**Crystals that contain cadmium: formation energy, mean nearest-neighbour distance and density**

This section reports calculated formation energy, mean nearest-neighbour distance and density for 11 crystals that contain cadmium. All values come from PBE calculations carried out in CP2K.

| crystal | structure | formation energy (eV/atom) | mean nearest-neighbour distance (Å) | density (g/cm³) |
|---|---|---|---|---|
| ZnCdO2 | Pmn2_1 | -1.195 | 2.0520 | 6.006 |
| Zn2CdSnO4 | Pm | -1.174 | 2.0739 | 6.157 |
| YCd4SbO4 | P4/mmm | -1.157 | 2.3529 | 6.412 |
| Ca2ZnCdO4 | P4/mmm | -2.004 | 2.3590 | 5.053 |
| Ga2CdSe4 | I-4 | -0.641 | 2.4973 | 4.958 |
| Cd2SeS | P-4m2 | -0.675 | 2.6084 | 4.984 |
| RbCd2AsS | I-4m2 | -0.492 | 2.7085 | 4.138 |
| Mg2ZnCdAgAu | P-6m2 | -0.231 | 2.7767 | 7.741 |
| RbCd2AsSe | I-4m2 | -0.463 | 2.7989 | 4.351 |
| MgCdTe2 | P-4m2 | -0.658 | 2.8337 | 4.585 |
| Hf4CdPt | C2/m | -0.391 | 2.9434 | 13.663 |

At 2.9434 Å, the mean nearest-neighbour distance of Hf4CdPt exceeds that of every other entry, and at 2.0520 Å, the mean nearest-neighbour distance of ZnCdO2 is below all the rest. The formation energy and the mean nearest-neighbour distance broadly rise together: entries whose formation energy is higher mostly have a mean nearest-neighbour distance that is larger too. An exception is Zn2CdSnO4 compared with Ca2ZnCdO4: although the formation energy of Zn2CdSnO4 is higher (-1.174 eV/atom against -2.004 eV/atom), its mean nearest-neighbour distance is smaller (2.0739 Å against 2.3590 Å).